Here we turn to 6 films with (100) faces that contain oxygen, whose ionisation energy and electron affinity were calculated with LDA. All calculations were made in SIESTA, and the table below sets out the results. The geometry of each crystal comes from an earlier relaxation with PBE, which is a different method from the one used here.

| crystal | crystal structure | film | ionisation energy (eV) | electron affinity (eV) |
|---|---|---|---|---|
| CaZrO3(100) | Pnma | 5.8 Å | 5.60 | 1.948 |
| HfO2(100) | P4_2/nmc | 7.2 Å | 6.22 | 2.519 |
| HfWO4(100) | Pmn2_1 | 4.5 Å | 2.86 | 2.797 |
| ZrO2(100) | Pca2_1 | 8.0 Å | 7.33 | 3.788 |
| TiWO5(100) | Pmn2_1 | 3.8 Å | 7.12 | 4.569 |
| SnSiO4(100) | P-42_1m | 9.1 Å | 7.55 | 5.933 |

A higher ionisation energy mostly goes together with a larger electron affinity in this table, although some crystals depart from this. One departure from the rule is found in CaZrO3(100), whose ionisation energy of 5.60 eV is higher than the 2.86 eV of HfWO4(100), while its electron affinity of 1.948 eV is smaller than the 2.797 eV of HfWO4(100). Of all the crystals in the table, SnSiO4(100) has the highest ionisation energy, 7.55 eV, and HfWO4(100) the lowest, 2.86 eV.